### Computed formation energy and mean nearest-neighbour distance for a set of crystals of 5 elements

For 8 crystals of 5 elements, the formation energy and mean nearest-neighbour distance were calculated with PBE, using VASP, and are listed below. The mean atomic mass is taken from the formula, not calculated.

```
crystal        structure  mean atomic mass (u)  formation energy (eV/atom)  mean nearest-neighbour distance (Å)
GaIn2B3P3N3         P31m                 38.89                       −0.22                                1.815
Ga2In2SbAs2P        Pmm2                 83.96                       −0.22                                2.544
ZnHg2PbTe2S2        P3m1                124.13                       −0.23                                2.669
AlGa2InSbAs3         R3m                 78.47                       −0.24                                2.554
Ga6In2SbAsP6          Cm                 64.41                       −0.29                                2.432
Cd4Hg4TeSe4S3       Imm2                111.98                       −0.37                                2.632
Al3Ga3CoNiPt2         Pm                 79.79                       −0.61                                2.480
Ca2Mg2CdCuS6        P31m                 41.42                       −1.13                                2.483
```

Across the table, the mean atomic mass mostly increases with the mean nearest-neighbour distance. Compared with Ga2In2SbAs2P, AlGa2InSbAs3 has a larger mean nearest-neighbour distance (2.554 Å against 2.544 Å) but a mean atomic mass that is lower (78.47 u against 83.96 u). This pair runs against the tendency. A similar mean nearest-neighbour distance does not imply a similar mean atomic mass: Al3Ga3CoNiPt2 has 2.480 Å and 79.79 u, Ca2Mg2CdCuS6 has 2.483 Å and 41.42 u. ZnHg2PbTe2S2 shows the largest mean nearest-neighbour distance in the table, 2.669 Å. The smallest mean nearest-neighbour distance, 1.815 Å, belongs to GaIn2B3P3N3.